We calculated the formation energy, maximum zone-centre phonon frequency without LO shift, shear modulus and bulk modulus of 15 crystals that contain titanium with MACE-MPA-0+D3(BJ) as implemented in MACE, and the values are collected in the table.

```
crystal,formation energy (eV/atom),"max. phonon at Γ, no LO shift (cm⁻¹)",shear modulus (GPa),bulk modulus (GPa)
TiSn3Se8 (P-3m1),-0.5654,234.44,16.9,24.1
TiNbI8 (C2),-0.9681,235.89,8.1,12.8
Hf2TiSe3S3 (P3m1),-1.4406,327.12,24.0,40.4
ZrTiSn2S8 (P2),-0.9778,329.74,23.2,44.0
TiSn2SeS5 (P3m1),-0.7695,358.85,22.8,37.1
TiSn4S10 (P-3m1),-0.7002,361.89,26.3,44.6
Mg4HfTiS8 (P222_1),-1.5035,391.45,16.9,70.1
Ce3TiO8 (C2/m),-3.4306,570.84,53.5,203.5
MgTiO3 (cubic perovskite),-2.6959,642.92,73.6,173.7
Ti2N2O (Cmc2_1),-1.8601,749.88,23.4,30.3
Ba2SrTi3O9 (P-3m1),-3.3354,765.79,111.8,180.5
Li2TiTeO6 (R3),-2.2276,783.81,94.8,138.2
TiSiO4 (Pmmm),-2.9775,890.85,146.8,242.2
CaTi3Pb2O9 (P4mm),-2.7857,896.19,42.6,94.9
TiSi2SnO8 (C2),-2.6185,1025.64,7.9,19.4
```

With −0.5654 eV/atom, TiSn3Se8 showed the highest formation energy of all entries. At the other end, the formation energy of Ce3TiO8 was −3.4306 eV/atom. A tendency was seen for the formation energy to be lower in crystals with a higher maximum zone-centre phonon frequency without LO shift. An exception was TiSi2SnO8, whose maximum zone-centre phonon frequency without LO shift of 1025.64 cm⁻¹ exceeded the 570.84 cm⁻¹ of Ce3TiO8, while its formation energy of −2.6185 eV/atom was higher than the −3.4306 eV/atom of Ce3TiO8. The 8 crystals that contain oxygen had a mean formation energy of −2.7414 eV/atom, compared with −0.9893 eV/atom for the remainder. The calculations say nothing about whether each of these crystals can be prepared. Some have only been proposed in theory.